For 9 crystals that contain zinc I calculated the birefringences with r2SCAN+D4, running the calculations in the unnamed plane-wave code. The results are in the table that follows. The mean atomic mass is not a result of the calculations. It follows from the formula.

```
crystal	mean atomic mass (u)	birefringence, extraordinary less ordinary index
ZnCd3S4 (P-43m)	66	0.0000
ZnS (wurtzite)	49	0.0241
Zn2GaPN4 (I-4)	36	-0.0129
RbZnF3 (cubic perovskite)	42	0.0000
Mg2ZnO3 (P-3m1)	27	-0.0173
ZnS (zinc blende)	49	0.0000
ZnF2 (P4_2/mnm)	34	0.0317
Zn2AlAgS4 (I-42m)	49	-0.0319
MgZnF4 (I4_1md)	28	0.0206
```

Knowing the birefringence of a crystal in this table tells me little about its mean atomic mass. Averaged over the 3 crystals that contain fluorine, the birefringence is 0.0174, compared with -0.0063 for the remaining crystals.